# Calculated mean nearest-neighbour distance and density for crystals of three elements

Calculations with PBE in Quantum ESPRESSO provide the mean nearest-neighbour distance and density of 9 crystals of three elements, which are given in the table below. The mean atomic mass is included for reference. It is derived from the formula, not from the calculations. With PBE, volumes tend to be slightly larger than measured, which makes the densities slightly too low.

```
crystal	mean atomic mass (u)	mean nearest-neighbour distance (Å)	density (g/cm³)
TiWC (P3m1)	81.24	2.1205	10.69
Hg2AsBr (P3m1)	139.00	2.7964	7.91
LaRuSi3 (I4mm)	64.85	2.5286	5.90
AlGa7N8 (F-43m)	39.19	1.9483	5.60
Ga3AlN4 (Pmc2_1)	36.52	1.9351	5.28
MgFe2O4 (spinel)	28.57	2.0110	4.26
VBC2 (R3m)	21.44	1.7406	3.97
CsSbF6 (R-3)	46.08	2.0899	3.76
Na3IO (Pm-3m)	42.37	2.5619	3.32
```

Of the crystals listed, Hg2AsBr has the largest mean nearest-neighbour distance, 2.7964 Å, and VBC2 the smallest, 1.7406 Å. In general, a larger mean nearest-neighbour distance goes together with a higher mean atomic mass. Not every pair follows this pattern. For Na3IO the mean nearest-neighbour distance is 2.5619 Å and for TiWC it is 2.1205 Å, so Na3IO has the larger mean nearest-neighbour distance, yet the mean atomic mass of Na3IO, 42.37 u, is lower than the 81.24 u of TiWC.